The densities of states near the Fermi level shown here for 7 crystals that contain mercury come from PBEsol calculations run in CP2K. The crystal structures were relaxed with PBE before these calculations. The mean atomic mass column comes straight from the chemical formula, not from the calculations.

| crystal | DOS within 0.2 eV of the Fermi level (states/eV per atom) | mean atomic mass (u) |
|---|---|---|
| Hg2PdPt (C2/m) | 0.432 | 175.67 |
| KHg2 (Imma) | 0.519 | 146.76 |
| Hg2B (rutile) | 0.341 | 137.33 |
| SrHg2Si2 (Imm2) | 0.298 | 108.99 |
| CdHgAsF (R3m) | 0.261 | 101.73 |
| MgZnHg2O4 (Pmmm) | 0.166 | 69.36 |
| Ti2HgC2 (P4mm) | 0.291 | 64.07 |

The density of states near the Fermi level and the mean atomic mass mostly move together, so a higher density of states near the Fermi level usually means a higher mean atomic mass. KHg2 and Hg2PdPt go against the trend. With 0.519 states/eV per atom against 0.432 states/eV per atom, KHg2 has the higher density of states near the Fermi level, yet its mean atomic mass of 146.76 u is lower than the 175.67 u of Hg2PdPt. Among these, KHg2 has the highest density of states near the Fermi level (0.519 states/eV per atom) and MgZnHg2O4 has the lowest density of states near the Fermi level (0.166 states/eV per atom).